Crystals of three elements and their effective hole mass and minimum direct gap

For 12 crystals of three elements we calculated the effective hole mass and minimum direct gap with vdW-DF-cx in SIESTA 5.4.2, and the table collects those values. We took the structures as relaxed with r2SCAN and then ran the calculations on them.

| crystal | structure | hole mass (mₑ) | minimum direct gap (eV) |
|---|---|---|---|
| NaSbO2 | C2/c | 0.899 | 1.402 |
| V2ZnO6 | C2/m | 1.242 | 2.300 |
| LiSbS3 | R3c | 0.785 | 0.586 |
| Cu7AgO4 | C2/m | 0.784 | 0.473 |
| SnSiO4 | P2 | 2.817 | 2.740 |
| TlCu7O4 | C2/m | 0.451 | 0.667 |
| Ge3SnO7 | C2 | 1.821 | 2.109 |
| ZnGe3O7 | C2 | 1.734 | 2.313 |
| LiCu7O4 | C2/m | 0.470 | 0.866 |
| Al2BN3 | P3m1 | 0.803 | 4.677 |
| NaCu7O4 | C2/m | 1.040 | 0.853 |
| MgGe3O7 | C2 | 4.008 | 2.972 |

- There's a tendency here. Where the effective hole mass is larger, the minimum direct gap is usually larger as well.
- If you compare Ge3SnO7 with Al2BN3, it goes against the trend. Ge3SnO7 has the larger effective hole mass (1.821 mₑ against 0.803 mₑ), and still its minimum direct gap (2.109 eV) is smaller than that of Al2BN3 (4.677 eV).
- For the minimum direct gap, the 4 crystals that contain copper give a mean of 0.715 eV, and all the others a mean of 2.387 eV.